## Distance to the site's neighbours and change in volume per atom of nitrogen-doped crystals

I ran rVV10 calculations in the unnamed plane-wave code for 10 nitrogen-doped crystals, and the table gives the resulting distance to the site's neighbours and change in volume per atom.

```
crystal    crystal structure                                                            defect  mean distance to neighbours (Å)  change in volume (%)
C                       R-3m                                         N-doped, cell of 64 atoms                             1.42                 -0.07
ZrS3                  P2_1/m  N-doped, +2% biaxial strain in the (001) plane, cell of 32 atoms                             1.69                 -0.57
MoO3                  P2_1/m                                         N-doped, cell of 32 atoms                             2.00                  0.33
WMoSe4                 P-6m2                                         N-doped, cell of 24 atoms                             2.01                 -1.36
PdSeS                 P2_1/c                                         N-doped, cell of 24 atoms                             2.02                 -2.76
W2Se3S                  P3m1                                         N-doped, cell of 24 atoms                             2.03                 -1.14
TaSe2               P6_3/mmc                                         N-doped, cell of 24 atoms                             2.04                 -1.62
GeSnO2                P4/nmm                                         N-doped, cell of 32 atoms                             2.05                 -0.99
ZrHfTiS6                P3m1                                         N-doped, cell of 36 atoms                             2.08                 -1.90
HfSnSe2S2               P3m1                                         N-doped, cell of 24 atoms                             2.09                 -1.97
```

The change in volume per atom and the distance to the site's neighbours tended to move in opposite directions: where the change in volume per atom was larger, the distance to the site's neighbours was mostly smaller. One exception was N-doped GeSnO2: its change in volume per atom was larger than that of N-doped PdSeS (-0.99 % against -2.76 %), yet its distance to the site's neighbours was larger (2.05 Å against 2.02 Å). In terms of distance to the site's neighbours, N-doped HfSnSe2S2 was at the top with 2.09 Å and N-doped C at the bottom with 1.42 Å.